### Crystals of space group I-42d that contain nitrogen: density, lattice parameter c and mean nearest-neighbour distance

The table lists the density, lattice parameter c and mean nearest-neighbour distance of 8 crystals of space group I-42d that contain nitrogen, calculated with PET-OMAD-S+D3(BJ) in UPET 0.3.1. Mean atomic mass: taken from the formula, not from the calculations.

| crystal | mean atomic mass (u) | density (g/cm³) | c (Å) | mean nearest-neighbour distance (Å) |
|---|---|---|---|---|
| MgSiN2 | 20.1 | 3.20 | 7.8713 | 1.830 |
| MgSnN2 | 42.8 | 5.20 | 9.4956 | 2.067 |
| Hf2GeN4 | 69.4 | 9.41 | 6.5313 | 1.913 |
| MgGeN2 | 31.2 | 4.49 | 8.4645 | 1.913 |
| Ge2SiN4 | 32.8 | 5.16 | 6.5517 | 1.766 |
| Hf2SiN4 | 63.0 | 8.79 | 6.5080 | 1.830 |
| Zr2SiN4 | 38.1 | 5.18 | 6.6037 | 1.833 |
| InAlN2 | 42.5 | 5.64 | 9.1578 | 1.954 |

Lattice parameter c and mean nearest-neighbour distance mostly rise together: a larger lattice parameter c usually means a larger mean nearest-neighbour distance. Counterexample: MgSiN2 and Hf2GeN4. Lattice parameter c: 7.8713 Å and 6.5313 Å. Mean nearest-neighbour distance: 1.830 Å and 1.913 Å. So MgSiN2 has the larger lattice parameter c and yet the smaller mean nearest-neighbour distance.

Down the group, the lattice parameter c rises throughout: MgSiN2 7.8713 Å, MgGeN2 8.4645 Å, MgSnN2 9.4956 Å. Of the crystals, 3 contain magnesium. Their mean lattice parameter c is 8.6105 Å, against 7.0705 Å for the others.